Crystals of space group P4/mmm that contain gallium compared by density and mean nearest-neighbour distance

Values of density and mean nearest-neighbour distance were computed with SevenNet-0 in SevenNet for 20 crystals of space group P4/mmm that contain gallium. They are listed below. Values of the mean atomic mass follow from the composition and were not obtained from the calculations.

```json
[
  {"crystal": "GaH2F", "mean atomic mass (u)": 23, "density (g/cm³)": 3.29, "mean nearest-neighbour distance (Å)": 1.7693},
  {"crystal": "GaHF2", "mean atomic mass (u)": 27, "density (g/cm³)": 3.54, "mean nearest-neighbour distance (Å)": 1.8099},
  {"crystal": "Sc2AlGaN4", "mean atomic mass (u)": 30, "density (g/cm³)": 4.83, "mean nearest-neighbour distance (Å)": 2.1456},
  {"crystal": "Sc3GaN4", "mean atomic mass (u)": 33, "density (g/cm³)": 4.90, "mean nearest-neighbour distance (Å)": 2.1894},
  {"crystal": "GaCuS2", "mean atomic mass (u)": 49, "density (g/cm³)": 5.02, "mean nearest-neighbour distance (Å)": 2.5166},
  {"crystal": "Ba2LiGaO4", "mean atomic mass (u)": 52, "density (g/cm³)": 5.22, "mean nearest-neighbour distance (Å)": 2.1257},
  {"crystal": "ScAl2GaSb4", "mean atomic mass (u)": 82, "density (g/cm³)": 5.54, "mean nearest-neighbour distance (Å)": 2.8702},
  {"crystal": "GaAlN2", "mean atomic mass (u)": 31, "density (g/cm³)": 5.75, "mean nearest-neighbour distance (Å)": 2.0684},
  {"crystal": "GaCuSeS", "mean atomic mass (u)": 61, "density (g/cm³)": 5.75, "mean nearest-neighbour distance (Å)": 2.5841},
  {"crystal": "Ga2SbP", "mean atomic mass (u)": 73, "density (g/cm³)": 5.91, "mean nearest-neighbour distance (Å)": 2.7323},
  {"crystal": "GaInAs2", "mean atomic mass (u)": 84, "density (g/cm³)": 6.05, "mean nearest-neighbour distance (Å)": 2.8343},
  {"crystal": "GaCuSe2", "mean atomic mass (u)": 73, "density (g/cm³)": 6.44, "mean nearest-neighbour distance (Å)": 2.6251},
  {"crystal": "LiHf2GaO6", "mean atomic mass (u)": 53, "density (g/cm³)": 6.61, "mean nearest-neighbour distance (Å)": 2.1844},
  {"crystal": "Sr2GaAuO4", "mean atomic mass (u)": 63, "density (g/cm³)": 6.96, "mean nearest-neighbour distance (Å)": 2.2507},
  {"crystal": "LuYGa2O6", "mean atomic mass (u)": 50, "density (g/cm³)": 7.43, "mean nearest-neighbour distance (Å)": 2.0672},
  {"crystal": "MnGa", "mean atomic mass (u)": 62, "density (g/cm³)": 7.68, "mean nearest-neighbour distance (Å)": 2.6458},
  {"crystal": "GaFe6Sn", "mean atomic mass (u)": 65, "density (g/cm³)": 8.34, "mean nearest-neighbour distance (Å)": 2.5687},
  {"crystal": "GaInBi2", "mean atomic mass (u)": 151, "density (g/cm³)": 8.80, "mean nearest-neighbour distance (Å)": 3.2723},
  {"crystal": "Ga2FePt", "mean atomic mass (u)": 98, "density (g/cm³)": 11.76, "mean nearest-neighbour distance (Å)": 2.5863},
  {"crystal": "GaNiPt6", "mean atomic mass (u)": 162, "density (g/cm³)": 18.03, "mean nearest-neighbour distance (Å)": 2.7428}
]
```

A larger mean nearest-neighbour distance usually goes together with a higher mean atomic mass in this table. This does not hold for Sc2AlGaN4 and LuYGa2O6: Sc2AlGaN4 has the larger mean nearest-neighbour distance of the two, 2.1456 Å compared with 2.0672 Å, while its mean atomic mass of 30 u is lower than the 50 u of LuYGa2O6. Sc3GaN4 and Ba2LiGaO4 form another exception. Although Sc3GaN4 has a larger mean nearest-neighbour distance than Ba2LiGaO4 (2.1894 Å and 2.1257 Å), the mean atomic mass of Sc3GaN4 (33 u) is lower than that of Ba2LiGaO4 (52 u). Not all of these crystals are necessarily possible to make, and this is not shown by calculations of this kind. Some exist only on paper.